The table holds 14 crystals that contain iron with their density of states near the Fermi level and degree of spin polarisation near the Fermi level, all calculated with PBEsol using VASP.

```
crystal	DOS within 0.2 eV of the Fermi level (states/eV per atom)	degree of spin polarisation (%)
CaFeSO (P6_3mc)	0.62	80.5
TaFeGe2O6 (P4/mmm)	0.44	74.6
LaTi2FeO6 (I-42m)	0.51	59.8
FeSnH2 (Cmmm)	0.69	54.5
Fe2CoNi5 (P4/mmm)	0.65	52.4
Ga2FeCo (P4/mmm)	0.74	50.9
Mn3Cd2Fe3 (P-6m2)	1.26	45.2
Fe3W (Cu3Au type)	1.07	44.2
MnFe6Co (P4/mmm)	1.01	33.2
Fe7Co (Immm)	0.84	33.2
Mn3Fe2Co3 (R-3m)	1.43	26.5
Fe5CoNi2 (Cmm2)	1.04	18.9
FeRuCS (Pmn2_1)	0.69	10.6
MnFe4Co3 (Pm)	0.95	0.8
```

On the whole the density of states near the Fermi level falls as the degree of spin polarisation near the Fermi level rises, with some exceptions. Compare Mn3Cd2Fe3 and FeRuCS. The degree of spin polarisation near the Fermi level of Mn3Cd2Fe3 is higher (45.2 % against 10.6 %), and still its density of states near the Fermi level is higher (1.26 states/eV per atom against 0.69 states/eV per atom).